The following table summarises calculated formation energy and mean nearest-neighbour distance for 8 crystals of three elements, obtained with LDA in CP2K. Unlike the other columns, the mean atomic mass does not come from the calculations. It is fixed by the formula of each crystal.

| crystal | formation energy (eV/atom) | mean nearest-neighbour distance (Å) | mean atomic mass (u) |
|---|---|---|---|
| Al3AsP2 (Imm2) | −0.5877 | 2.36 | 36 |
| TiMoS4 (Pm) | −1.1948 | 2.38 | 45 |
| SiSeS (Ima2) | −0.5435 | 2.18 | 46 |
| AlIn3O6 (R3) | −2.1596 | 1.98 | 47 |
| Ti2MnCr (Heusler) | −0.0884 | 2.54 | 51 |
| MgIn2S4 (spinel) | −0.9399 | 2.50 | 55 |
| CdSn5Se6 (Cmm2) | −0.2381 | 2.82 | 98 |
| GaInTe2 (P-3m1) | −0.3034 | 2.66 | 110 |

In these crystals, a larger mean nearest-neighbour distance generally goes along with a higher mean atomic mass. Comparing Al3AsP2 with AlIn3O6 shows a departure from the tendency: Al3AsP2 has the larger mean nearest-neighbour distance (2.36 Å versus 1.98 Å) but the lower mean atomic mass (36 u versus 47 u). At 2.82 Å, the mean nearest-neighbour distance of CdSn5Se6 is largest among these crystals, and at 1.98 Å, that of AlIn3O6 is smallest.